Notes on lattice parameter c and lattice parameter b in crystals of space group Pmmm that contain oxygen

The table lists lattice parameter c and lattice parameter b for 6 crystals of space group Pmmm that contain oxygen, all calculated with optB88-vdW in CP2K 2026.2.

```
crystal	c (Å)	b (Å)
ZrHfSi2O8	6.5840	6.46
BaCaZrHfO6	5.8888	5.88
ZrHfSn2O8	6.8612	6.83
BaSrZrHfO6	5.9124	5.91
BaZrHfPbO6	5.9295	5.93
ZrHfGe2O8	6.6692	6.63
```

The largest lattice parameter c in the table is that of ZrHfSn2O8 (6.8612 Å), the smallest that of BaCaZrHfO6 (5.8888 Å). Every crystal holds the same place whether the list is ordered by lattice parameter b or by lattice parameter c.

The 3 crystals that contain barium have a mean lattice parameter c of 5.9102 Å, the others one of 6.7048 Å. Replacing one element by the next one down its group raises the lattice parameter c each time: ZrHfSi2O8 6.5840 Å, ZrHfGe2O8 6.6692 Å, ZrHfSn2O8 6.8612 Å.